We calculate the density, elastic constant C12, longitudinal speed of sound and transverse speed of sound of 8 crystals that contain vanadium with PET-OMat-S+D3(BJ) in UPET 0.3.1, and the table below gives the results.

| crystal | density (g/cm³) | C12 (GPa) | longitudinal speed of sound (km/s) | transverse speed of sound (km/s) |
|---|---|---|---|---|
| V2WMoO10 (P-4) | 4.715 | -29 | 3.780 | 2.68 |
| LuVS4 (I4_1/amd) | 4.353 | 24 | 4.723 | 2.29 |
| VRuSb (half-Heusler) | 8.516 | 129 | 5.066 | 2.25 |
| VInC2 (P6_3mc) | 5.714 | 142 | 5.939 | 2.58 |
| TaVO4 (R-3m) | 8.236 | 146 | 7.072 | 3.81 |
| V2Cd2O7 (Fd-3m) | 5.779 | 120 | 7.092 | 3.92 |
| Sr2VGaO6 (Fm-3m) | 5.596 | 109 | 7.305 | 4.21 |
| Li7VO6 (R3) | 2.747 | 74 | 8.241 | 4.69 |

The elastic constant C12 is highest for TaVO4, at 146 GPa, and lowest for V2WMoO10, at -29 GPa. In most cases, a higher density goes with a higher elastic constant C12. V2WMoO10 and Li7VO6 go against this tendency: V2WMoO10 has the higher density (4.715 g/cm³ against 2.747 g/cm³), yet its elastic constant C12 is lower, -29 GPa against 74 GPa.